We report the minimum optical phonon frequency and density of 7 crystals that contain molybdenum. The values were obtained from PET-MAD-S 1.6 calculations in UPET.

| crystal | structure | min. optical phonon at Γ (cm⁻¹) | density (g/cm³) |
|---|---|---|---|
| MoTe2S9 | Cmmm | −288.5 | 3.16 |
| MoGe2 | I4/mmm | 182.1 | 8.89 |
| AlAgMo2O8 | P2/c | 59.6 | 5.53 |
| MoTe3O12 | P4/m | −142.8 | 5.37 |
| WMoO6 | P42_12 | −221.7 | 5.71 |
| MgNbMo2 | P2/m | 135.2 | 7.66 |
| Ti3MoSi4 | Pmmm | −75.1 | 5.06 |

Crystals with a higher density tend to have a higher minimum optical phonon frequency as well. The tendency does not hold for WMoO6 and Ti3MoSi4. Although WMoO6 has a higher density, 5.71 g/cm³ compared with 5.06 g/cm³, its minimum optical phonon frequency of −221.7 cm⁻¹ is lower than the −75.1 cm⁻¹ of Ti3MoSi4. Of all crystals listed, MoGe2 has the highest density (8.89 g/cm³), while MoTe2S9 has the lowest density (3.16 g/cm³).

The table reports imaginary phonon frequencies with a negative sign. Any such frequency implies that the structure is not stable in this form.